**Table of band gaps for crystals of space group Amm2**

For 10 crystals of space group Amm2 the calculated band gaps are given below. The calculations used LDA and were run in CP2K. All structures had first been relaxed using PBE+D3(BJ). Unlike the other columns, the mean atomic mass is taken from the formula rather than calculated.

```
crystal,band gap (eV),mean atomic mass (u)
AlB5N6,3.0,13.8
ScB7N8,1.4,14.5
AlBN2,2.3,16.5
InB7N8,0.3,18.9
ScB5P6,0.0,23.7
AlBP2,0.0,24.9
InB5P6,0.0,29.6
In2B4P3N3,0.6,34.0
Ga2PN,0.0,46.1
AlBAs2,0.0,46.9
```

Broadly, a higher mean atomic mass comes with a smaller band gap in this table, although the pattern is not strict. In2B4P3N3 and ScB5P6 go against this tendency. In2B4P3N3 has the higher mean atomic mass (34.0 u against 23.7 u), yet its band gap is larger (0.6 eV against 0.0 eV).